**Table of point defects in crystals that contain carbon with maximum gap near the Fermi level and distance to the site's neighbours**

We calculate maximum gap near the Fermi level and distance to the site's neighbours for 10 point defects in crystals that contain carbon with PBEsol, running Quantum ESPRESSO, and list the results below.

```
crystal	crystal structure	defect	max. gap near the Fermi level (eV)	mean distance to neighbours (Å)
SnC	zinc blende	Ge-doped, cell of 32 atoms	0.286	2.469
CuCSN	P6_3mc	Cd-doped, cell of 32 atoms	1.067	2.220
CO2	P4_12_12	25% Sb	2.819	2.047
TiC	zinc blende	6.25% N	0.263	1.997
Mg2C3	Pnnm	16.7% O	0.794	1.995
TiSiC2	P6_3mc	V-doped, cell of 32 atoms	0.987	1.925
SiC	wurtzite	N-doped, cell of 48 atoms	2.115	1.905
C	–	P-doped, sheet, cell of 32 atoms	0.407	1.751
Na2PdC2	P-3m1	25% B, −1.2% biaxial strain in the (0001) plane	0.321	1.411
LiCSN	P6_3mc	12.5% O	3.505	1.210
```

The maximum gap near the Fermi level spans from 0.263 eV for TiC with 6.25% N to 3.505 eV for LiCSN with 12.5% O. The maximum gap near the Fermi level does not follow the distance to the site's neighbours in any clear way here.